## Films with (11-20) faces: calculated ionisation energy and band gap

Here I collect 9 films with (11-20) faces and give their ionisation energy and band gap, each calculated with PBEsol using GPAW. All structures come from an earlier relaxation with PBE.

\begin{tabular}{lrrrr}
\hline
crystal & crystal structure & film & ionisation energy (eV) & band gap (eV) \\
\hline
MnCdS2(11-20) & R3m & 6.1 Å & 4.7 & 0.3 \\
SrIn2SbP(11-20) & P6\_3mc & 4.4 Å & 3.8 & 0.5 \\
GaInBiAs(11-20) & R3m & 8.9 Å & 4.4 & 0.6 \\
GeTe(11-20) & R3m & 8.4 Å & 4.7 & 0.8 \\
Si3C(11-20) & R3m & 3.4 Å & 4.9 & 0.8 \\
AlGaAsN(11-20) & P3m1 & 7.1 Å & 4.9 & 0.9 \\
Al3SbAs2(11-20) & P3m1 & 8.3 Å & 5.1 & 0.9 \\
GaInAs2(11-20) & R3m & 4.2 Å & 5.3 & 1.5 \\
MgZnTe2(11-20) & P3m1 & 13.4 Å & 5.6 & 1.8 \\
\hline
\end{tabular}

The largest band gap in the table belongs to MgZnTe2(11-20), at 1.8 eV, and the smallest to MnCdS2(11-20), at 0.3 eV. As a tendency, the band gap and the ionisation energy rise together in this table. GaInBiAs(11-20) and MnCdS2(11-20) go against this: with 0.6 eV against 0.3 eV, GaInBiAs(11-20) has the larger band gap, while its ionisation energy (4.4 eV) is lower than that of MnCdS2(11-20) (4.7 eV).